## A table of outward shift of the neighbours and defect formation energy for point defects in crystals that contain sodium

Each row is one of 9 point defects in crystals that contain sodium, with its outward shift of the neighbours and defect formation energy as calculated with PBEsol in VASP.

| crystal | crystal structure | defect | mean outward shift of neighbours (Å) | defect formation energy (eV) |
|---|---|---|---|---|
| NaMg4Sc | F-43m | Sc-on-Na antisite, cell of 24 atoms | −0.085 | −0.80 |
| Na6HgSb | P-6m2 | Sb-on-Na antisite (site 2 of 2), cell of 24 atoms | −0.099 | −0.62 |
| Na4MgAu | I422 | Au-on-Na antisite, cell of 24 atoms | −0.090 | −0.53 |
| Na6BiSb | P-6m2 | Na vacancy (next to 1 Bi, 7 Na and 3 Sb), cell of 23 atoms | −0.112 | 1.26 |
| Na3CuO2 | Ibam | Na vacancy (11-fold site), cell of 23 atoms | −0.089 | 1.43 |
| NaBiSeS | R3m | Bi-on-Se antisite, cell of 28 atoms | 0.121 | 2.42 |
| Cs2NaAlCl6 | Fm-3m | Cs vacancy, cell of 29 atoms | 0.034 | 5.46 |
| NaYbS2 | R-3m | Yb vacancy, cell of 27 atoms | 0.088 | 9.85 |
| NaBiF6 | Fm-3m | Bi vacancy, cell of 31 atoms | −0.407 | 16.58 |

Knowing the outward shift of the neighbours of one of these crystals wouldn't let us guess its defect formation energy with any confidence.